### Calculated change in volume per atom, substitution energy and distance to the site's neighbours of gold-doped crystals

Here we look at 11 gold-doped crystals. For each one, r2SCAN calculations in the unnamed plane-wave code gave the change in volume per atom, substitution energy and distance to the site's neighbours shown in the table.

```
crystal,crystal structure,defect,change in volume (%),substitution energy (eV),mean distance to neighbours (Å)
InAg3,Cu3Au type,"Au-doped, cell of 32 atoms",0.05,-0.29,2.9631
LuScPt2Bi2,R3m,"Au-doped, cell of 24 atoms",1.32,1.62,2.9044
AlPt3,Cu3Au type,"Au-doped, cell of 32 atoms",0.50,0.67,2.7819
Ni2Ge,P6_3/mmc,"Au-doped, cell of 36 atoms",2.17,1.16,2.6810
MgZn6Te2Se5,R3m,"Au-doped, cell of 42 atoms",0.16,1.59,2.6783
Co3IrSi4,R3,"Au-doped, cell of 32 atoms",1.10,3.02,2.6332
CuPd,CsCl type,"Au-doped, cell of 32 atoms",0.51,-0.16,2.6092
InCuSe2,I-42d,"Au-doped, cell of 32 atoms",-1.05,1.93,2.5781
ZnIn2SnAs4,I-42m,"Au-doped, cell of 32 atoms",0.69,1.33,2.5268
MoN,P6_3/mmc,"Au-doped, cell of 32 atoms",2.08,5.59,2.3750
Ta2O5,Cmmm,"Au-doped, cell of 28 atoms",-0.20,13.13,1.9774
```

Among these crystals, Au-doped Ta2O5 has the smallest distance to the site's neighbours (1.9774 Å) and Au-doped InAg3 the largest (2.9631 Å). In most cases a crystal with a higher substitution energy than another has a smaller distance to the site's neighbours. Au-doped CuPd and Au-doped LuScPt2Bi2 break the rule: Au-doped LuScPt2Bi2 has a higher substitution energy (1.62 eV against -0.16 eV) and still a larger distance to the site's neighbours (2.9044 Å against 2.6092 Å).

The defect energies are for neutral defects, with atoms exchanged with the pure elements.